The following table gives transverse speed of sound, bulk modulus, density and longitudinal speed of sound for 12 crystals of space group C2/m that contain sulfur. The values were obtained from PET-OMat-S calculations performed with UPET 0.3.1.

| crystal | transverse speed of sound (km/s) | bulk modulus (GPa) | density (g/cm³) | longitudinal speed of sound (km/s) |
|---|---|---|---|---|
| Ag2GePbS4 | 1.69 | 66.20 | 6.4 | 3.8 |
| Pb5SeS4 | 1.85 | 49.12 | 7.5 | 3.3 |
| CdPbS2 | 1.91 | 58.00 | 6.6 | 3.7 |
| Sn3Se2S | 2.00 | 49.89 | 5.6 | 3.8 |
| MnPbS2 | 2.09 | 61.17 | 6.2 | 4.0 |
| HfPt2SnS8 | 2.13 | 42.03 | 5.9 | 3.6 |
| Cs3LaLu2S6 | 2.15 | 40.30 | 5.0 | 3.8 |
| Cd5PbS6 | 2.20 | 61.16 | 6.1 | 4.1 |
| MnSnS2 | 2.46 | 63.36 | 4.7 | 4.6 |
| Nb5Te2S2 | 2.85 | 105.70 | 7.4 | 5.0 |
| MnGeS2 | 2.90 | 62.32 | 4.3 | 5.1 |
| LiCrS2 | 3.40 | 59.95 | 3.2 | 5.8 |

In general, the longitudinal speed of sound is higher where the transverse speed of sound is higher, although the trend is not strict. The tendency does not hold for HfPt2SnS8 and Ag2GePbS4. Although HfPt2SnS8 has a higher transverse speed of sound (2.13 km/s, against 1.69 km/s for Ag2GePbS4), its longitudinal speed of sound of 3.6 km/s is lower than the 3.8 km/s of Ag2GePbS4. In the series MnGeS2 5.1 km/s, MnSnS2 4.6 km/s, MnPbS2 4.0 km/s, where one element moves down its group, the longitudinal speed of sound falls at each step.